For 6 crystals of space group Cm, the table reports the net spin moment per atom and density, computed at the PBEsol level in VASP 6.6.1.

```
crystal,net moment per atom (μB),density (g/cm³)
MgZn2CuO4,0.122,5.0
CoNi3Pt2,0.746,14.2
Hf2MnAs2,0.429,10.9
FeCo2Pd3,1.258,10.6
FeHO2,0.000,4.1
MnZnTeSe,0.000,6.6
```

CoNi3Pt2 shows the highest density in the set, 14.2 g/cm³, while FeHO2 shows the lowest, 4.1 g/cm³. As a tendency, the density is higher for crystals whose net spin moment per atom is larger. The tendency does not hold for MgZn2CuO4 and MnZnTeSe. Although the net spin moment per atom of MgZn2CuO4 is larger (0.122 μB compared with 0.000 μB), its density, 5.0 g/cm³, is lower than that of MnZnTeSe, 6.6 g/cm³.